# Effective hole mass and band gap computed for a set of crystals that contain germanium

Below are the effective hole mass and band gap of 6 crystals that contain germanium. They were calculated with GPAW, using RPBE. These calculations started from structures that had already been relaxed with PBEsol. The mean atomic mass was not a result of the calculations. It followed directly from the formula.

```
crystal    structure  mean atomic mass (u)  hole mass (mₑ)  band gap (eV)
Si7Ge5            Cm                  46.6             0.2          0.553
ZnGeP2         I-42d                  50.0             0.2          1.298
SiGe4SnN8       C2/m                  39.2             0.8          1.528
TiGeO4       P-42_1m                  30.7             1.7          1.613
SiGeO4        P2_1/c                  27.5             1.3          2.847
SiGeO4       P-42_1m                  27.5             1.3          3.067
```

Averaged over the 3 crystals that contain oxygen, the effective hole mass was 1.4 mₑ. For the remaining crystals the mean was 0.4 mₑ. As a tendency, the mean atomic mass was lower for crystals with a larger effective hole mass. TiGeO4 and SiGeO4 (P2_1/c) did not follow this tendency. TiGeO4 had the larger effective hole mass of the two (1.7 mₑ against 1.3 mₑ), but its mean atomic mass of 30.7 u was higher than the 27.5 u of SiGeO4 (P2_1/c).